This covers 7 single layers. For each one the table gives work function and in-plane Young's modulus, calculated with rev-vdW-DF2 in CP2K 2026.2.

| crystal | work function (eV) | in-plane Young's modulus (N/m) |
|---|---|---|
| TiS2 | 6.0 | 53.06 |
| WS2 | 5.9 | 146.72 |
| TaSe2 | 5.5 | 90.40 |
| NbWTe4 | 5.1 | 68.84 |
| WMoTe4 | 4.6 | 84.31 |
| NbSe2 | 5.7 | 78.94 |
| NbS2 | 6.3 | 91.92 |

For in-plane Young's modulus, WS2 is at the top with 146.72 N/m. TiS2 is at the bottom with 53.06 N/m. There is no clear trend between work function and in-plane Young's modulus in these crystals.